## Table of net spin moment per atom and maximum atomic orbital moment for crystals of three elements

Calculations with PBEsol+SOC in VASP gave the net spin moment per atom and maximum atomic orbital moment of 10 crystals of three elements. The table shows the results. The crystal structures had been relaxed with r2SCAN before these calculations. The formula alone gives the mean atomic mass. No calculation is needed for it.

```
crystal   structure  net moment per atom (μB)  max. orbital moment of an atom (μB)  mean atomic mass (u)
CrBiO3          R3c                     0.000                                 0.04                 61.79
AlNiCu3          Cm                     0.036                                 0.02                 55.26
TiVO4        I4_1md                     0.167                                 0.02                 27.13
ZrVO4            Pc                     0.167                                 0.03                 34.36
HfTiBr6       Fm-3m                     0.249                                 0.08                 88.22
Ti3CrN4       Pm-3m                     0.298                                 0.03                 31.45
TiNiO3          R-3                     0.400                                 0.14                 30.91
Sr2MnO3        Immm                     0.571                                 0.02                 46.36
HfVCo2       P4/mmm                     0.755                                 0.05                 86.82
Mn3CdGe2     P6/mmm                     1.280                                 0.01                 70.41
```

Of all crystals here, Mn3CdGe2 has the largest net spin moment per atom, with 1.280 μB. At the other end is CrBiO3, with 0.000 μB. The net spin moment per atom and the mean atomic mass show no clear relation in this table.